**Elastic constant C44, elastic constant C11 and elastic constant C12 of crystals that contain strontium**

Calculated elastic constant C44, elastic constant C11 and elastic constant C12 are tabulated for 10 crystals that contain strontium. Calculations were done with PET-OMat-S in UPET 0.3.1.

```
crystal     structure  C44 (GPa)  C11 (GPa)  C12 (GPa)
Sr2MnPtO6      P4/mmm       67.7        203     121.69
SrRu2SnO6       Fm-3m       52.8        230     120.34
SrPd2O6         P-31m       35.2        157      89.44
SrHfBiSb5      P4/mmm        9.4         66      53.99
Sr2AgAuP2       P-6m2       28.9        132      50.22
Sr2Zn5Ag5        P6mm       23.9         87      36.87
BaSrIn4Sb4      P-3m1       18.9         61      23.75
Sr6SbPN2       P4/mmm       34.0        106      18.63
Sr4Sn3          I-43d        8.1         62      15.03
SrB6            Pm-3m       76.8        420      13.68
```

- Where the elastic constant C11 is higher, the elastic constant C44 is usually higher as well.
- Against this trend, the elastic constant C44 of SrRu2SnO6 (52.8 GPa) is lower than that of Sr2MnPtO6 (67.7 GPa), even though the elastic constant C11 of SrRu2SnO6 (230 GPa) is higher than that of Sr2MnPtO6 (203 GPa).
- Of all entries, SrB6 has the highest elastic constant C11 (420 GPa) and BaSrIn4Sb4 the lowest (61 GPa).